## Computed defect formation energy and gap between filled and empty levels of oxygen interstitials

For 12 oxygen interstitials, PBEsol calculations in the unnamed plane-wave code yield the defect formation energy and gap between filled and empty levels shown in the table.

| crystal | crystal structure | defect | defect formation energy (eV) | gap between filled and empty levels (eV) |
|---|---|---|---|---|
| AlIn5Sb6 | Pmm2 | O interstitial, cell of 25 atoms | -2.15 | 0.00 |
| Te11Se | C2 | O interstitial, cell of 37 atoms | -0.43 | 0.26 |
| Ga6AsP5 | P3m1 | O interstitial, cell of 37 atoms | -1.24 | 0.78 |
| ZnCd3SeS3 | Ima2 | O interstitial, cell of 33 atoms | -0.10 | 0.83 |
| Ga2InP3 | I-4m2 | O interstitial, cell of 31 atoms | -1.39 | 1.12 |
| K3I2Cl | C2/m | O interstitial, +2.4% biaxial strain in the (11-20) plane, cell of 25 atoms | 0.45 | 2.20 |
| SnSiO4 | C222_1 | O interstitial, cell of 25 atoms | 1.49 | 2.33 |
| HfSiO4 | Pmn2_1 | O interstitial, cell of 49 atoms | 1.78 | 2.79 |
| TiZnO3 | R-3 | O interstitial, cell of 41 atoms | 1.68 | 2.79 |
| HfTiO4 | Pmc2_1 | O interstitial, cell of 25 atoms | 0.57 | 2.82 |
| NaMgF3 | Pnma | O interstitial, cell of 41 atoms | 3.08 | 3.54 |
| Hf2SiGeO8 | I-4m2 | O interstitial, cell of 49 atoms | 2.09 | 4.09 |

A larger gap between filled and empty levels usually goes with a higher defect formation energy in this set. The trend fails for the O interstitial in Ga2InP3 against the O interstitial in Te11Se: the O interstitial in Ga2InP3 leads in gap between filled and empty levels (1.12 eV against 0.26 eV), but its defect formation energy is lower (-1.39 eV against -0.43 eV).

The defects carry no charge. Their energies assume that atoms are exchanged with the pure elements.